## Distance to the site's neighbours, maximum gap near the Fermi level and maximum atomic spin moment for copper-doped crystals that contain fluorine

For 6 copper-doped crystals that contain fluorine, distance to the site's neighbours, maximum gap near the Fermi level and maximum atomic spin moment were calculated with r2SCAN, using VASP 6.6.1.

| crystal | crystal structure | defect | mean distance to neighbours (Å) | max. gap near the Fermi level (eV) | max. spin moment of an atom (μB) |
|---|---|---|---|---|---|
| BeF2 | P6_222 | Cu-doped, cell of 27 atoms | 1.887 | 4.38 | 0.8 |
| Cs2MgZnF6 | Fm-3m | Cu-doped, cell of 40 atoms | 2.121 | 3.53 | 0.8 |
| Cd2HgF6 | P-3m1 | Cu-doped, cell of 36 atoms | 2.287 | 1.43 | 0.8 |
| CaMgF4 | I4_1md | Cu-doped, cell of 24 atoms | 2.081 | 3.73 | 0.8 |
| KMnF3 | cubic perovskite | Cu-doped, cell of 40 atoms | 2.086 | 2.64 | 4.6 |
| CsMnF3 | cubic perovskite | Cu-doped, cell of 30 atoms | 2.159 | 3.13 | 4.6 |

The largest distance to the site's neighbours belongs to Cu-doped Cd2HgF6 (2.287 Å), the smallest to Cu-doped BeF2 (1.887 Å). Crystals with a larger maximum gap near the Fermi level mostly have a smaller distance to the site's neighbours. Cu-doped Cs2MgZnF6 does not fit this trend. Its maximum gap near the Fermi level is larger than that of Cu-doped KMnF3 (3.53 eV against 2.64 eV), yet its distance to the site's neighbours is larger (2.121 Å against 2.086 Å).